This entry lists 11 lead-doped crystals together with their maximum gap near the Fermi level and change in volume per atom, which I obtained from PBE+D3(BJ) calculations in VASP.

| crystal | crystal structure | defect | max. gap near the Fermi level (eV) | change in volume (%) |
|---|---|---|---|---|
| SbI3 | R-3 | Pb-doped, −0.5% biaxial strain in the (0001) plane, cell of 32 atoms | 2.063 | −0.087 |
| BiSCl | Pnma | Pb-doped, cell of 24 atoms | 1.771 | −0.640 |
| AlBPN | P-6m2 | Pb-doped, cell of 36 atoms | 0.800 | 1.143 |
| BiSb3Te3S3 | R3m | Pb-doped, cell of 30 atoms | 0.719 | 0.385 |
| MnBi2Te4 | R-3m | Pb-doped, cell of 28 atoms | 0.482 | 2.464 |
| Bi4I3Br | Cm | Pb-doped, cell of 24 atoms | 0.405 | −0.198 |
| BiI | C2/m | Pb-doped, cell of 24 atoms | 0.362 | −0.522 |
| GaInS2 | P6_3mc | Pb-doped, cell of 32 atoms | 0.361 | 1.460 |
| BiSb3Te4S2 | Cm | Pb-doped, cell of 30 atoms | 0.327 | 0.607 |
| BiSb3Te2Se4 | Pm | Pb-doped, cell of 30 atoms | 0.324 | −0.151 |
| BiSb3Te3Se3 | P1 | Pb-doped, cell of 30 atoms | 0.221 | −0.341 |

As far as I can tell, the maximum gap near the Fermi level and the change in volume per atom vary independently in this table. Averaged over the 3 crystals that contain iodine, the change in volume per atom is −0.269 %. For the rest it is 0.616 %. The maximum gap near the Fermi level hardly differs between Pb-doped BiI (0.362 eV) and Pb-doped GaInS2 (0.361 eV), while the change in volume per atom does, −0.522 % against 1.460 %.